## Debye temperature, bulk modulus and volume per atom in a set of crystals that contain sodium

Below are the Debye temperature, bulk modulus and volume per atom of 14 crystals that contain sodium. All values were calculated with SevenNet-l3i5 in SevenNet 0.13.0.

```
crystal,structure,elastic Debye temperature (K),bulk modulus (GPa),volume per atom (Å³)
NaAgSe,P4/nmm,169.1,35.1,24.2
Na4Mg2SeS3,P1,270.6,23.2,26.1
NaYSn2O6,P4/mmm,517.9,153.1,13.2
K2NaSbS4,I-42m,127.7,15.6,28.2
NaYSi2O6,P4/mmm,799.7,215.3,9.3
NaLiTi4O6,P-3m1,479.9,126.4,9.9
Na6Se2ClO8F,Fm-3m,355.4,37.5,16.1
BaNaVF6,P312,285.8,44.8,17.3
NaCuAs,P6_3/mmc,244.4,42.3,20.7
NaLiB2C2,P-6m2,1041.0,140.3,8.6
BaNa2CdSb2,Pmc2_1,131.2,23.2,32.0
Na4SiGeS4O2,Cm,292.1,28.9,21.3
NaSnS2,Imma,293.4,44.1,22.4
Na2BeO2,I4/mmm,452.5,47.6,13.1
```

As a tendency, the volume per atom decreases as the Debye temperature increases, so crystals with a higher Debye temperature mostly show a smaller volume per atom. NaSnS2 goes against this tendency: its Debye temperature is higher than that of BaNaVF6 (293.4 K against 285.8 K), yet its volume per atom is larger (22.4 Å³ against 17.3 Å³). NaLiB2C2 has the highest Debye temperature in the table, 1041.0 K, and K2NaSbS4 has the lowest, 127.7 K.